Outward shift of the neighbours and density of states near the Fermi level for a set of point defects in crystals that contain indium

We calculated the outward shift of the neighbours and density of states near the Fermi level for 14 point defects in crystals that contain indium and collected the results in the table below. The method was r2SCAN, and the program was VASP.

```
crystal,crystal structure,defect,mean outward shift of neighbours (Å),DOS within 0.4 eV of the Fermi level (states/eV per atom)
Al3In3P2N4,P3m1,"In-on-Al antisite (next to 3 N and 1 P), cell of 36 atoms",0.242,0.073
Al2InPN2,P3m1,"N vacancy (next to 3 Al and 1 In), cell of 23 atoms",0.070,0.144
Zr2InC,P6_3/mmc,"Zr-on-In antisite, cell of 32 atoms",0.005,0.431
Ga2InSb2As,P3m1,"As-on-Sb antisite (next to 4 Ga), cell of 24 atoms",-0.120,0.067
Ga2InAu2,P6_3/mmc,"Au-on-In antisite, cell of 30 atoms",-0.010,0.334
In2GeTe4,–,"In vacancy, sheet, cell of 27 atoms",-0.125,0.365
Li2InAg,F-43m,"Ag-on-Li antisite (next to 4 Ag and 4 Li), cell of 32 atoms",-0.007,0.318
AlIn2As2N,Imm2,"Al vacancy, cell of 29 atoms",0.765,0.326
LiIn2Pt,Heusler,"In vacancy, cell of 31 atoms",-0.514,0.274
GaInTe2,R-3m,"Ga-on-Te antisite, cell of 28 atoms",-0.189,0.333
LuInAu2,Heusler,"In vacancy, cell of 31 atoms",-0.154,0.398
In2Au2BiSb,P-4m2,"In vacancy (site 1 of 2), cell of 23 atoms",0.067,0.399
Hf2InC,P6_3/mmc,"Hf-on-In antisite, cell of 32 atoms",0.004,0.366
LiIn,CsCl type,"In vacancy, cell of 31 atoms",-0.090,0.300
```

In this set of crystals, the density of states near the Fermi level told us little about the outward shift of the neighbours. We saw no clear pattern between them. The outward shift of the neighbours was largest for the Al vacancy in AlIn2As2N at 0.765 Å and smallest for the In vacancy in LiIn2Pt at -0.514 Å.